Calculated outward shift of the neighbours, maximum shift of a host atom and defect formation energy of chlorine vacancies

For 6 chlorine vacancies, the outward shift of the neighbours, maximum shift of a host atom and defect formation energy were calculated in the unnamed code at the rVV10 level and are listed in the table.

```
crystal    crystal structure                                                                defect  mean outward shift of neighbours (Å)  max. shift of a host atom (Å)  defect formation energy (eV)
PaCl5                   C2/c                            Cl vacancy (site 1 of 3), cell of 35 atoms                                   0.3                          0.835                          0.06
ZrI2Cl2                 P2/c                                          Cl vacancy, cell of 29 atoms                                   0.3                          0.299                          3.88
CoCl2                   C2/m                                          Cl vacancy, cell of 35 atoms                                   0.2                          0.258                          1.20
CrCl3                    R-3                                          Cl vacancy, cell of 31 atoms                                   0.2                          0.179                          1.20
Ru2Br3Cl3               Amm2                            Cl vacancy (site 1 of 2), cell of 31 atoms                                   0.1                          0.167                          2.61
MgCl2              CdI2 type  Cl vacancy, +1% biaxial strain in the (0001) plane, cell of 26 atoms                                   0.0                          0.054                          1.56
```

The largest maximum shift of a host atom in the table belongs to the Cl vacancy in PaCl5 (0.835 Å), the smallest to the Cl vacancy in MgCl2 (0.054 Å). There is a general tendency for the outward shift of the neighbours to be larger in crystals where the maximum shift of a host atom is larger.